## Surface energy and work function of films with (11-20) faces

Below are 17 films with (11-20) faces. The columns give their surface energy and work function. These values come from PBEsol calculations in VASP 6.6.1.

```
crystal           crystal structure    film  surface energy (J/m²)  work function (eV)
Zr3HfN4(11-20)                P-6m2   4.7 Å                  2.789                3.68
NiCuRu2(11-20)                 R-3m   3.9 Å                  2.774                4.52
FeCo(11-20)                    R-3m   6.2 Å                  2.765                4.35
Ta2BP(11-20)                   R-3m   5.0 Å                  2.718                4.58
ZrTiVN3(11-20)                 P3m1   9.1 Å                  2.488                3.07
GeSiC2(11-20)                   R3m   6.3 Å                  2.045                4.77
CoNi2Si6(11-20)               P-3m1   5.6 Å                  1.735                4.99
HfSe(11-20)                 WC type   3.5 Å                  1.381                4.24
Al2CuAg(11-20)                P-6m2   5.7 Å                  1.112                4.26
In2AgAuO4(11-20)              P-6m2   6.6 Å                  0.900                4.74
AuPd2Sn2(11-20)                P3m1   4.4 Å                  0.895                4.62
TaPbSe2(11-20)                P-6m2   3.4 Å                  0.892                4.49
AuPdSn2(11-20)                P-3m1   4.2 Å                  0.828                4.40
CuAu2Sn3(11-20)                R-3c  11.1 Å                  0.781                4.39
Li2Si(11-20)                   R-3m   6.5 Å                  0.690                3.58
InBSbN(11-20)                   R3m   7.2 Å                  0.605                4.45
Na3N(11-20)                  P6/mmm   8.9 Å                  0.290                2.28
```

The highest surface energy belongs to Zr3HfN4(11-20), with 2.789 J/m². The lowest belongs to Na3N(11-20), with 0.290 J/m². The surface energy does not follow the work function in any clear way here.

4 crystals contain gold. Their mean surface energy is 0.851 J/m². The mean for the others is 1.714 J/m². Ta2BP(11-20) has a work function of 4.58 eV, and AuPd2Sn2(11-20) one of 4.62 eV. These are nearly equal. The surface energy is 2.718 J/m² for Ta2BP(11-20) but 0.895 J/m² for AuPd2Sn2(11-20).